Computed outward shift of the neighbours and maximum shift of a host atom for point defects in crystals that contain silicon

We worked through 12 point defects in crystals that contain silicon in tblite, computing the outward shift of the neighbours and maximum shift of a host atom of each with GFN1-xTB, and the results went into the table below.

| crystal | crystal structure | defect | mean outward shift of neighbours (Å) | max. shift of a host atom (Å) |
|---|---|---|---|---|
| Si10GeSn | Cm | Si vacancy (site 7 of 10), cell of 23 atoms | -0.606 | 2.5 |
| Si2Sn3 | R-3m | Si vacancy (next to 4 Sn), cell of 29 atoms | -0.474 | 1.6 |
| SiSn9 | R3m | Sn vacancy (site 7 of 9), cell of 29 atoms | -0.840 | 0.9 |
| Si5Sn3 | R3m | Si vacancy (site 5 of 5), cell of 31 atoms | -0.644 | 0.8 |
| Si3Sn2 | R3m | Si vacancy (site 2 of 6), cell of 29 atoms | -0.643 | 0.7 |
| Si5SnC6 | P3m1 | C vacancy (site 6 of 6), cell of 35 atoms | -0.188 | 0.6 |
| Si2Sn | P3m1 | Sn-on-Si antisite (next to 1 Si and 3 Sn), cell of 24 atoms | 0.242 | 0.4 |
| Si7Sn | P-43m | Si-on-Sn antisite, cell of 32 atoms | -0.192 | 0.2 |
| Si5Ge6Sn | P3m1 | Sn-on-Ge antisite (site 6 of 6), cell of 36 atoms | 0.154 | 0.2 |
| SiGe7 | Amm2 | Ge vacancy (site 4 of 5), cell of 31 atoms | -0.114 | 0.1 |
| SiGe3 | R-3m | Ge-on-Si antisite, cell of 32 atoms | 0.031 | 0.0 |
| SiGe2Sn | P-4m2 | Si-on-Ge antisite, cell of 32 atoms | -0.035 | 0.0 |

When we lined up outward shift of the neighbours against maximum shift of a host atom, the crystals with a larger outward shift of the neighbours mostly had a smaller maximum shift of a host atom, though not in every case. Take the Sn-on-Si antisite in Si2Sn and the Ge vacancy in SiGe7. The Sn-on-Si antisite in Si2Sn had a larger outward shift of the neighbours (0.242 Å vs. -0.114 Å) but a larger maximum shift of a host atom (0.4 Å vs. 0.1 Å), which went against the trend.